We report the net spin moment per atom and mean nearest-neighbour distance of 6 films with (101) faces, calculated at the PBE level with SIESTA.

```
crystal,film,net moment per atom (μB),mean nearest-neighbour distance (Å)
Mn2Fe3Ni5(101),"10 Å, Mn at the surface",1.82,2.4561
Fe3Ni5Pt2(101),"10 Å, Pt at the surface",1.18,2.4670
FeNi(101),"8 Å, Fe at the surface",1.72,2.4710
FeNi2Pt(101),"8 Å, Pt at the surface",1.11,2.5003
FeNi2Ru(101),"8 Å, Ru at the surface",1.16,2.5092
SrFe2BiAs(101),"8 Å, Bi at the surface",1.03,2.5997
```

In broad terms, the mean nearest-neighbour distance tends to be smaller where the net spin moment per atom is larger. Comparing FeNi(101) with Fe3Ni5Pt2(101) illustrates a departure from the trend. With a net spin moment per atom of 1.72 μB against 1.18 μB, FeNi(101) might be expected to follow the pattern, yet its mean nearest-neighbour distance of 2.4710 Å is larger than the 2.4670 Å found for Fe3Ni5Pt2(101).